The table lists band gap, volume per atom, density and formation energy for 11 crystals that contain selenium, calculated with revPBE+D3(BJ) in CP2K 2026.2.

| crystal | band gap (eV) | volume per atom (Å³) | density (g/cm³) | formation energy (eV/atom) |
|---|---|---|---|---|
| Cd5Hg3Se4S4 (R3m) | 0.0 | 27.061 | 6.2 | −0.43 |
| Hg3Pb5Se4S4 (R3m) | 0.0 | 33.306 | 6.5 | −0.26 |
| AgTeSe2 (I4/mmm) | 0.0 | 22.543 | 7.2 | −0.03 |
| AgBiSe2 (I4_1/amd) | 0.0 | 23.918 | 8.2 | −0.22 |
| CdHgSeS (R3m) | 0.0 | 27.058 | 6.5 | −0.38 |
| AlInSe3 (P6_3/mmc) | 0.0 | 23.672 | 5.3 | −0.53 |
| Zn2Hg2SeS3 (P3m1) | 0.0 | 22.978 | 6.4 | −0.49 |
| Hg4Te3Se (P-43m) | 0.0 | 33.512 | 7.8 | −0.05 |
| Cd3Hg2SeS4 (R3m) | 0.2 | 25.957 | 6.0 | −0.50 |
| CdSe (wurtzite) | 0.7 | 28.394 | 5.6 | −0.54 |
| Cd4SeS3 (P-43m) | 1.1 | 25.775 | 5.0 | −0.68 |

AgTeSe2 has the smallest volume per atom in the table, at 22.543 Å³. The largest volume per atom, 33.512 Å³, is found for Hg4Te3Se. No clear relation between band gap and volume per atom is seen in this table. Splitting the table into the 6 crystals that contain mercury and the rest gives a mean volume per atom of 28.312 Å³ for the first group and 24.860 Å³ for the second.